## Lattice parameter a and formation energy, calculated for crystals of space group Pm-3m that contain carbon

We calculated lattice parameter a and formation energy for 9 crystals of space group Pm-3m that contain carbon with rev-vdW-DF2, running VASP. The values follow.

| crystal | a (Å) | formation energy (eV/atom) |
|---|---|---|
| Zr4CN3 | 4.61 | −1.75 |
| Zr4C3N | 4.67 | −1.27 |
| Ti3VC4 | 4.27 | −0.83 |
| Hf3VC4 | 4.53 | −0.81 |
| Zr3VC4 | 4.58 | −0.72 |
| Sc3AlC | 4.49 | −0.65 |
| Ti3AlC | 4.16 | −0.64 |
| Nb3VC4 | 4.43 | −0.50 |
| Ta3AlC | 4.27 | −0.12 |

Where the lattice parameter a is larger, the formation energy is mostly lower. The tendency fails for Sc3AlC and Ti3VC4: lattice parameter a 4.49 Å against 4.27 Å, formation energy −0.65 eV/atom against −0.83 eV/atom. The crystal with the larger lattice parameter a, Sc3AlC, has the higher formation energy.

The lattice parameter a shows no steady trend along Ti3VC4 4.27 Å, Zr3VC4 4.58 Å, Hf3VC4 4.53 Å, where a single element is replaced by the next one down its group. Split by whether they contain zirconium, the crystals give mean lattice parameters a of 4.62 Å for the 3 that do and 4.36 Å for the others. The largest lattice parameter a is that of Zr4C3N, at 4.67 Å, and the smallest is that of Ti3AlC, at 4.16 Å.